For 8 crystals of space group P4/mmm that contain carbon I calculated the elastic constant C11 and lattice parameter c with r2SCAN, using VASP 6.6.1, and collected the results below.

```
crystal	C11 (GPa)	c (Å)
TaVC2	624	4.334
TiTaC2	602	4.395
ZrSiCN	595	4.761
HfTaC2	580	4.527
TiNbC2	570	4.421
HfNbC2	544	4.557
ZrTaC2	541	4.559
Zr2PC	327	5.021
```

Lattice parameter c and elastic constant C11 tend to move in opposite directions here. The crystals with a larger lattice parameter c mostly show a lower elastic constant C11. Compare ZrSiCN and TiNbC2: ZrSiCN has a lattice parameter c of 4.761 Å and TiNbC2 one of 4.421 Å, so ZrSiCN has the larger lattice parameter c. Its elastic constant C11 is higher, though: 595 GPa for ZrSiCN, 570 GPa for TiNbC2. Averaged over the 3 crystals that contain zirconium, the elastic constant C11 is 488 GPa. For the rest it is 584 GPa.